**The density of states near the Fermi level and mean nearest-neighbour distance of crystals of space group P4/mmm**

This table holds calculated values of the density of states near the Fermi level and mean nearest-neighbour distance for 11 crystals of space group P4/mmm, obtained with RPBE in VASP.

```
crystal    DOS within 0.2 eV of the Fermi level (states/eV per atom)  mean nearest-neighbour distance (Å)
HfWO4                                                           0.79                                2.163
HfRuSn2O6                                                       0.35                                2.181
AlGaCo2                                                         0.55                                2.501
GaInTe2                                                         0.49                                3.085
TiAl                                                            0.91                                2.842
PtIrSi2                                                         0.66                                2.637
Ti2AuPt                                                         1.33                                2.823
BaCa2PbSe                                                       0.24                                3.125
CoRh                                                            1.29                                2.567
AgSbSe2                                                         0.30                                2.854
OsTcO6                                                          0.31                                1.888
```

The table shows no clear relation between the mean nearest-neighbour distance and the density of states near the Fermi level. The mean nearest-neighbour distance ranges from 1.888 Å for OsTcO6 to 3.125 Å for BaCa2PbSe. With 2.163 Å and 2.181 Å, the mean nearest-neighbour distance of HfWO4 and HfRuSn2O6 is almost equal, while the density of states near the Fermi level is 0.79 states/eV per atom for HfWO4 and 0.35 states/eV per atom for HfRuSn2O6.